## Crystals of two elements: maximum zone-centre phonon frequency without LO shift and electron–phonon coupling constant

The table lists maximum zone-centre phonon frequency without LO shift and electron–phonon coupling constant for 10 crystals of two elements, all calculated with r2SCAN in the unnamed code.

| crystal | max. phonon at Γ, no LO shift (cm⁻¹) | electron–phonon coupling λ |
|---|---|---|
| YSn3 (Cu3Au type) | 146.6 | 1.280 |
| NbH2 (fluorite) | 1292.3 | 0.454 |
| WMo3 (Immm) | 268.1 | 0.368 |
| SrAl4 (I4/mmm) | 370.1 | 0.363 |
| HfIr3 (Cu3Au type) | 175.2 | 0.352 |
| MoP (WC type) | 409.3 | 0.278 |
| Y2C (R-3m) | 401.2 | 0.278 |
| Al2Mo (P4/mmm) | 380.0 | 0.276 |
| ScAl2 (cubic Laves) | 474.2 | 0.257 |
| TaW2 (I4/mmm) | 213.2 | 0.171 |

Knowing the maximum zone-centre phonon frequency without LO shift of a crystal here says little about its electron–phonon coupling constant. The largest electron–phonon coupling constant in the table belongs to YSn3 (1.280), the smallest electron–phonon coupling constant to TaW2 (0.171).